### Density and mean nearest-neighbour distance, computed for crystals that contain silicon

The following table gives density and mean nearest-neighbour distance for 20 crystals that contain silicon, as calculated by GPAW at the PBEsol level. The column for mean atomic mass is computed from the formula alone.

```
crystal,density (g/cm³),mean atomic mass (u),mean nearest-neighbour distance (Å)
Ca3SiSe (P3m1),2.716,45.46,2.9491
SrSi (Cmcm),3.576,57.85,2.8479
NbW3Si8 (Cmmm),8.812,72.43,2.6187
HfTi2VSi4Ge4 (C222),6.794,60.67,2.5556
Ca2Si2As2PBr3 (Cm),3.532,55.69,2.5263
ZrIrSi2 (Pmc2_1),8.916,84.90,2.5245
AlSi2 (R-3m),2.658,27.72,2.5076
NiRu2SiGe2 (P3m1),9.281,72.36,2.4988
SrHfRu4Si4 (C2/m),8.019,78.27,2.4794
Cu2HgSiTe3Se (P1),6.506,102.19,2.4781
Pt7Si2Ge2 (P3m1),14.575,142.45,2.4629
Pd3PtSi2Ge2 (Pm),9.704,89.47,2.4548
VCo2Si (Heusler),7.376,49.22,2.4326
K2CdSiS4 (I-42m),2.639,43.37,2.4126
Ni3Pt3SiGe2 (Pm),12.935,103.85,2.3616
Co2Ni2Si3Ge (Pm),6.790,49.02,2.2737
Si3Ge3SnC (Pmm2),4.673,54.11,2.2115
Nb5SiC6 (P31m),6.298,47.06,2.0269
Si3CO8 (Cmmm),4.097,18.69,1.6900
WSiO4 (F-43m),3.435,45.99,1.6724
```

Across the listed crystals, mean nearest-neighbour distance and mean atomic mass vary without a clear connection. The largest mean nearest-neighbour distance in the table is that of Ca3SiSe (2.9491 Å), the smallest that of WSiO4 (1.6724 Å).